# Calculated mean nearest-neighbour distance and density of crystals of space group Cm

This table collects the mean nearest-neighbour distance and density of 9 crystals of space group Cm. The values come from PET-OMAD-S+D3(BJ) calculations carried out in UPET. The column of mean atomic mass derives from composition alone.

| crystal | mean nearest-neighbour distance (Å) | density (g/cm³) | mean atomic mass (u) |
|---|---|---|---|
| ZnCd3HgTe5 | 2.7071 | 6.50 | 124.12 |
| W4Se7S | 2.4795 | 9.85 | 110.02 |
| Sb4Te3Se2S | 2.8740 | 6.58 | 105.98 |
| Sc2AlGaN4 | 2.0903 | 5.11 | 30.33 |
| MgZnO2 | 1.9554 | 4.35 | 30.42 |
| MgCd4O5 | 2.0883 | 6.17 | 55.39 |
| Al4GaAs5 | 2.4328 | 4.13 | 55.23 |
| Al3GaTeSe3 | 2.4652 | 4.36 | 64.40 |
| AlGa5N6 | 1.9171 | 5.76 | 38.30 |

- The largest mean nearest-neighbour distance in the table belongs to Sb4Te3Se2S (2.8740 Å), the smallest to AlGa5N6 (1.9171 Å).
- Where the mean nearest-neighbour distance is larger, the mean atomic mass is mostly higher too.
- Sc2AlGaN4 and AlGa5N6 depart from this. Sc2AlGaN4 has the larger mean nearest-neighbour distance (2.0903 Å against 1.9171 Å), yet its mean atomic mass is lower (30.33 u against 38.30 u).
- W4Se7S and Al3GaTeSe3 have nearly the same mean nearest-neighbour distance, 2.4795 Å and 2.4652 Å, but clearly different mean atomic masses, 110.02 u and 64.40 u.